Point defects in crystals that contain silicon and their calculated distance to the site's neighbours, maximum gap near the Fermi level and change in volume per atom

The table below lists the distance to the site's neighbours, maximum gap near the Fermi level and change in volume per atom of 12 point defects in crystals that contain silicon. All values were calculated with PBEsol in GPAW 26.7.0.

```
crystal	crystal structure	defect	mean distance to neighbours (Å)	max. gap near the Fermi level (eV)	change in volume (%)
SiGe3	P-4m2	B-doped, cell of 32 atoms	2.127	0.24	-2.733
Si11Ge	Pmm2	P-doped, cell of 24 atoms	2.339	0.24	-1.125
Si3Ge	Cmcm	4.17% P	2.374	0.37	-0.595
SiGe	Cm	As-doped, cell of 32 atoms	2.456	0.31	-0.161
Si11Ge3	R3m	As-doped, cell of 42 atoms	2.438	0.29	0.084
SiGe2	F222	5% As, −1% biaxial strain in the (110) plane	2.437	0.28	0.195
ZrPtSi	half-Heusler	Ge-doped, cell of 24 atoms	2.660	1.34	0.363
Si7Ge5	Cm	4.76% Al	2.439	0.37	0.669
Si5SnC6	Cm	5.56% B	2.008	1.71	1.011
Si5Ge	C2/m	Sb-doped, cell of 24 atoms	2.575	0.34	1.364
TiSiO4	F-43m	25% Ta	1.847	4.05	2.635
SiC	P6_3mc	12.5% Ga	2.027	0.39	2.650
```

The largest distance to the site's neighbours in this set belongs to Ge-doped ZrPtSi (2.660 Å) and the smallest to TiSiO4 with 25% Ta (1.847 Å). In these data the distance to the site's neighbours does not follow the maximum gap near the Fermi level in any evident way. Splitting the table into the 8 crystals that contain germanium and the rest gives mean distance to the site's neighbours values of 2.398 Å and 2.135 Å.